# Worked example: work function, density of states near the Fermi level, surface energy and band gap of films that contain aluminium

The work function, density of states near the Fermi level, surface energy and band gap of 9 films that contain aluminium were calculated with r2SCAN. The program was GPAW. The results are in the table.

| crystal | crystal structure | film | work function (eV) | DOS within 0.2 eV of the Fermi level (states/eV per atom) | surface energy (J/m²) | band gap (eV) |
|---|---|---|---|---|---|---|
| Al2GaInTe3Se(010) | Immm | 5.8 Å | 4.1 | 0.367 | 0.17 | 0.00 |
| SrAl4(100) | I4/mmm | 13.2 Å | 3.6 | 0.266 | 0.83 | 0.00 |
| Al3CoNiCu(010) | Amm2 | 4.1 Å | 4.8 | 0.500 | 1.69 | 0.00 |
| AlB2(10-11) | P6/mmm | 6.1 Å | 4.6 | 0.270 | 1.70 | 0.00 |
| Al2NiRh(110) | P4/mmm | 8.3 Å | 4.8 | 0.436 | 1.74 | 0.00 |
| Al2CuIr(110) | Cmme | 4.3 Å | 4.8 | 0.546 | 1.74 | 0.00 |
| AlCu3Pt4(100) | I4/mmm | 3.9 Å | 5.2 | 0.416 | 1.93 | 0.00 |
| NbAl3(100) | I4/mmm | 5.7 Å | 4.4 | 0.568 | 2.17 | 0.00 |
| TiTaAl3Co(010) | Amm2 | 5.5 Å | 4.3 | 0.758 | 2.24 | 0.00 |

The surface energy ranges from 0.17 J/m² for Al2GaInTe3Se(010) to 2.24 J/m² for TiTaAl3Co(010). There is a trend. A higher surface energy tends to go with a higher density of states near the Fermi level. Not every pair follows the trend. Take AlCu3Pt4(100) and Al3CoNiCu(010), with a surface energy of 1.93 J/m² and 1.69 J/m². The density of states near the Fermi level values are 0.416 states/eV per atom and 0.500 states/eV per atom. So the density of states near the Fermi level of AlCu3Pt4(100) is lower, against the trend. Al3CoNiCu(010) and AlB2(10-11) are almost alike in surface energy, with 1.69 J/m² and 1.70 J/m². In density of states near the Fermi level they are clearly apart, with 0.500 states/eV per atom and 0.270 states/eV per atom.